**Surface energy and mean nearest-neighbour distance of films with (010) faces**

Using UPET 0.3.1 with PET-OMat-S, the surface energy and mean nearest-neighbour distance were calculated for 17 films with (010) faces. The table below shows what came out.

```
crystal	crystal structure	film	surface energy (J/m²)	mean nearest-neighbour distance (Å)
W3Mo(010)	Cmmm	6.7 Å	3.1	2.68
FeNiB2(010)	P2_1/m	9.1 Å	2.8	1.93
Mn2Fe3(010)	Fmmm	5.9 Å	2.5	2.39
Fe3Co2Ni(010)	Cmmm	11.7 Å	2.4	2.43
TiNbAl6(010)	C2/m	7.6 Å	1.8	2.69
ZrTiSi4(010)	Pmmn	7.2 Å	1.6	2.51
ZrHfN2(010)	Pmmn	4.5 Å	1.2	2.19
Al5Cu4Ag(010)	Cm	6.1 Å	1.1	2.52
NaY2ScS4(010)	C2/m	9.7 Å	0.9	2.64
Al4InAs2P3(010)	Cm	6.0 Å	0.8	2.40
NiSb2(010)	Pnnm	9.4 Å	0.7	2.51
Ca2AuN(010)	Cmcm	9.7 Å	0.5	2.52
Ca3Au(010)	Pnma	9.7 Å	0.4	3.04
Li4BrCl3(010)	C2/m	5.5 Å	0.3	2.42
Pb5SeS4(010)	Immm	5.9 Å	0.1	2.71
Ag2S(010)	Cmcm	3.7 Å	0.1	2.39
MoCS(010)	Cmc2_1	10.1 Å	-0.6	1.88
```

Among these crystals, the surface energy is highest for W3Mo(010), where it reaches 3.1 J/m². It is lowest for MoCS(010), at −0.6 J/m². If we compare the surface energy with the mean nearest-neighbour distance, no clear pattern appears. Knowing one of them here does not tell us much about the other. The 3 crystals that contain iron have a mean surface energy of 2.6 J/m², while the rest have a mean of 0.9 J/m².